The table below lists the minimum optical phonon frequency and lattice parameter a of 11 crystals with the antifluorite structure, all of which I calculated with PBEsol in VASP.

| crystal | min. optical phonon at Γ (cm⁻¹) | a (Å) |
|---|---|---|
| Al2Mo | 267 | 6.02 |
| Al2Rh | 254 | 5.82 |
| Co2Si | 243 | 5.21 |
| V2Co | 221 | 5.48 |
| Pd2Si | 193 | 5.66 |
| Ga2Au | 144 | 6.08 |
| Sr2Si | 120 | 7.55 |
| In2Ag | 106 | 6.57 |
| Ge2Sn | 96 | 6.67 |
| Ag2Pb | 83 | 6.57 |
| In2Bi | 76 | 7.37 |

Where one crystal has a larger lattice parameter a than another, its minimum optical phonon frequency is usually lower. Al2Mo has a larger lattice parameter a than V2Co (6.02 Å against 5.48 Å), yet its minimum optical phonon frequency is higher: 267 cm⁻¹ against 221 cm⁻¹.

Another case that does not fit is Sr2Si compared with Ag2Pb. With 7.55 Å against 6.57 Å, Sr2Si has the larger lattice parameter a, and still its minimum optical phonon frequency of 120 cm⁻¹ is higher than the 83 cm⁻¹ I obtain for Ag2Pb. A near match in lattice parameter a (6.02 Å for Al2Mo, 6.08 Å for Ga2Au) does not bring a match in minimum optical phonon frequency, which is 267 cm⁻¹ and 144 cm⁻¹ respectively.